The table below lists the band gap, ionisation energy and electron affinity of 10 films with (001) faces that contain oxygen, calculated at the RPBE level with GPAW. The geometries used here are those obtained from an earlier relaxation with PBEsol.

```
crystal	crystal structure	film	band gap (eV)	ionisation energy (eV)	electron affinity (eV)
TiSiO4(001)	P2_1	4.8 Å	0.9	5.8	4.9
GeSnO4(001)	P2_1/c	7.4 Å	0.9	7.1	6.2
Ti2SeO3(001)	–	9 Å, Se at the surface	1.6	6.5	4.9
Ti2SO3(001)	–	9 Å, S at the surface	1.9	7.1	5.1
GeO2(001)	Pbcn	7.2 Å	2.1	7.3	5.1
ZrSO(001)	P2_13	5.7 Å	2.3	5.4	3.1
TiO2(001)	–	9 Å, O at the surface	2.6	6.4	3.8
MgTa2O6(001)	P4_2/mnm	18.4 Å	2.8	7.3	4.5
HfO2(001)	I4_1/amd	13.1 Å	3.7	5.7	2.1
ZrO2(001)	P4_2/mnm	9.7 Å	3.9	5.9	2.0
```

The data suggest that the band gap is generally smaller for crystals with a larger electron affinity. Ti2SO3(001) and TiSiO4(001) are an exception: the electron affinity of Ti2SO3(001) is larger (5.1 eV against 4.9 eV), but its band gap of 1.9 eV is larger than that of TiSiO4(001) (0.9 eV). At the top of the range for electron affinity is GeSnO4(001), with 6.2 eV. At the bottom is ZrO2(001), with 2.0 eV.